**A table of elastic constant C33, longitudinal speed of sound and maximum zone-centre phonon frequency without LO shift for crystals of four elements**

The table lists the calculated elastic constant C33, longitudinal speed of sound and maximum zone-centre phonon frequency without LO shift of 16 crystals of four elements, obtained at the SevenNet-0 level with SevenNet.

| crystal | C33 (GPa) | longitudinal speed of sound (km/s) | max. phonon at Γ, no LO shift (cm⁻¹) |
|---|---|---|---|
| Zr2TiSiO8 (I-4) | 288.87 | 7.188 | 807.00 |
| NbMoSiC (P-6m2) | 270.24 | 6.628 | 525.83 |
| ZrHf2NbO8 (R3m) | 326.79 | 6.556 | 556.30 |
| CrW2MoN4 (P-3m1) | 711.09 | 6.311 | 575.15 |
| YbYAl2O6 (P-3m1) | 248.77 | 6.143 | 763.71 |
| Ta2NbCN2 (P3m1) | 693.34 | 6.135 | 664.25 |
| LiMg2Co3O8 (R3m) | 158.85 | 5.742 | 590.14 |
| TiTaCo9Mo (P4mm) | 237.35 | 5.334 | 229.37 |
| SrMnTeO6 (P312) | 99.42 | 5.319 | 633.41 |
| TiNb2Co8W (P3m1) | 295.48 | 5.319 | 341.37 |
| ScAlIn2O4 (P-3m1) | 255.42 | 5.106 | 568.65 |
| Ti2FeCoSb2 (R3m) | 156.88 | 4.831 | 214.99 |
| ZrHfMoN3 (P3m1) | 233.65 | 4.796 | 481.46 |
| NaFe4BiO8 (R3m) | 96.03 | 4.789 | 636.78 |
| SrTi2PbO6 (I4mm) | 37.10 | 4.403 | 782.27 |
| MoSnPbO6 (P312) | 70.67 | 4.264 | 694.57 |

Crystals with a higher elastic constant C33 mostly had a higher longitudinal speed of sound as well. The tendency did not hold for Ta2NbCN2 and NbMoSiC. Although Ta2NbCN2 had the higher elastic constant C33, 693.34 GPa against 270.24 GPa, its longitudinal speed of sound was lower (6.135 km/s against 6.628 km/s).

These results did not reveal which crystals could be made in practice. Some of them existed only on paper.